Bismuth-doped crystals, calculated change in volume per atom and distance to the site's neighbours

The table below lists the change in volume per atom and distance to the site's neighbours of 9 bismuth-doped crystals, calculated at the HSE06 level with the unnamed plane-wave code.

```
crystal  crystal structure                      defect  change in volume (%)  mean distance to neighbours (Å)
In                  I4/mmm  Bi-doped, cell of 32 atoms                 0.713                             3.40
W                      bcc  Bi-doped, cell of 32 atoms                 1.098                             2.83
Au5Sn                  R32  Bi-doped, cell of 24 atoms                 1.261                             3.03
Mg2Si         antifluorite  Bi-doped, cell of 48 atoms                 1.536                             2.95
TaSi4C5               P3m1  Bi-doped, cell of 40 atoms                 1.613                             2.40
Pt                     fcc  Bi-doped, cell of 27 atoms                 1.985                             2.82
WSi2                I4/mmm  Bi-doped, cell of 48 atoms                 2.041                             2.73
Ni3Si           Cu3Au type  Bi-doped, cell of 32 atoms                 3.666                             2.58
AlNi             CsCl type  Bi-doped, cell of 32 atoms                 5.705                             2.74
```

Bi-doped AlNi shows the largest change in volume per atom in the table, at 5.705 %, whilst Bi-doped In shows the smallest, at 0.713 %. There is a general tendency for the distance to the site's neighbours to be smaller where the change in volume per atom is larger. This does not hold for every pair. Bi-doped AlNi has the larger change in volume per atom (5.705 % against 1.613 % for Bi-doped TaSi4C5), yet its distance to the site's neighbours is larger: 2.74 Å against 2.40 Å.